The table lists the minimum direct gap and volume per atom of 7 crystals that contain copper, which we calculate with r2SCAN in VASP. The formula alone fixes the mean atomic mass, so the calculations do not affect it.

| crystal | structure | minimum direct gap (eV) | mean atomic mass (u) | volume per atom (Å³) |
|---|---|---|---|---|
| Al2CuAgTe4 | P1 | 0.383 | 92.0 | 29.171 |
| CuAgI2 | I4/mcm | 0.580 | 106.3 | 27.120 |
| MgCu2GeSe4 | I-42m | 0.455 | 67.5 | 22.611 |
| Al2CuPSe2 | I-4m2 | 1.349 | 51.1 | 21.202 |
| CuInS2 | I-42d | 0.386 | 60.6 | 21.200 |
| LiCuCl2 | R-3m | 2.722 | 35.3 | 16.516 |
| AlGaCu2O4 | C2/m | 1.902 | 36.0 | 10.445 |

The volume per atom ranges from 10.445 Å³ for AlGaCu2O4 to 29.171 Å³ for Al2CuAgTe4. Crystals with a higher mean atomic mass mostly have a larger volume per atom as well. One exception involves CuAgI2 and Al2CuAgTe4. The mean atomic mass of CuAgI2 is higher (106.3 u against 92.0 u), but its volume per atom is smaller (27.120 Å³ against 29.171 Å³).